# Calculated maximum atomic spin moment and density of states near the Fermi level of point defects in crystals that contain titanium

For 11 point defects in crystals that contain titanium, the maximum atomic spin moment and density of states near the Fermi level were calculated in VASP with PBEsol, and the table collects the results.

| crystal | crystal structure | defect | max. spin moment of an atom (μB) | DOS within 0.4 eV of the Fermi level (states/eV per atom) |
|---|---|---|---|---|
| Ti | fcc | Mn-doped, cell of 27 atoms | 2.75 | 1.627 |
| TiCo2 | cubic Laves | V-doped, cell of 24 atoms | 0.31 | 1.451 |
| Ti2Al3Co3 | R3m | 8.33% Cd | 1.84 | 0.977 |
| Ti3Co3SiGe2 | P-62m | 16.7% Ru | 0.29 | 0.758 |
| Ti2CrN3 | P-3m1 | W-doped, cell of 24 atoms | 1.84 | 0.483 |
| ZrTi3Cr2N6 | P2/m | 16.7% C | 1.96 | 0.469 |
| ZrTi5CrN7 | I4mm | 10% Fe | 2.19 | 0.463 |
| TiVO4 | Cmmm | 6.25% Cl | 1.31 | 0.462 |
| Ti2MnFeO6 | R3 | Fe interstitial, cell of 41 atoms | 4.17 | 0.391 |
| TiV3O8 | Cmmm | V vacancy (site 2 of 2), cell of 23 atoms | 0.46 | 0.088 |
| Y3TiO6 | P-62m | 16.7% P | 0.00 | 0.009 |

No clear relation between maximum atomic spin moment and density of states near the Fermi level showed up in this table.